Computed formation energy, volume per atom and density of crystals of space group P2/m

For 14 crystals of space group P2/m we computed the formation energy, volume per atom and density at the PBE level in VASP 6.6.1. The results are given in the following table. The mean atomic mass column is derived from the formula alone and is not part of the computed results.

\begin{tabular}{lrrrr}
\hline
crystal & formation energy (eV/atom) & mean atomic mass (u) & volume per atom (Å³) & density (g/cm³) \\
\hline
MgZnPb6Te8 & -0.4076 & 147.1 & 32.8 & 7.4 \\
TiTa5Ru6 & -0.4155 & 129.9 & 15.8 & 13.7 \\
Ag3Pt & 0.0377 & 129.7 & 17.2 & 12.5 \\
NiAgAu2Sn4 & -0.1522 & 129.4 & 22.0 & 9.8 \\
HfPd2PtGe2 & -0.4868 & 121.9 & 16.6 & 12.2 \\
AlAgPt2Mo12 & -0.0120 & 104.8 & 15.7 & 11.1 \\
TiNbMo4 & -0.1046 & 87.4 & 16.1 & 9.0 \\
Rb2Cd8AsP5 & -0.2089 & 81.3 & 26.4 & 5.1 \\
Zr4Hf4SiCN6 & -1.3876 & 75.2 & 12.9 & 9.7 \\
HfNb2N3 & -1.2612 & 67.7 & 11.1 & 10.1 \\
WMo3N4 & -0.3680 & 66.0 & 10.1 & 10.8 \\
Ni3Cu5 & 0.0277 & 61.7 & 11.5 & 8.9 \\
Mn2CoNi & 0.1350 & 56.9 & 11.4 & 8.3 \\
TiTa2RuO8 & -2.4136 & 53.2 & 11.5 & 7.7 \\
\hline
\end{tabular}

Of all the crystals listed, MgZnPb6Te8 has the largest volume per atom at 32.8 Å³, while WMo3N4 has the smallest at 10.1 Å³. There is a tendency for a higher mean atomic mass to come with a larger volume per atom, with some exceptions. One exception is TiTa5Ru6 compared with Rb2Cd8AsP5: TiTa5Ru6 has the higher mean atomic mass of the two (129.9 u against 81.3 u), yet its volume per atom is smaller (15.8 Å³ against 26.4 Å³). On average, the volume per atom is 11.4 Å³ for the 3 crystals that contain nitrogen and 17.9 Å³ for all others.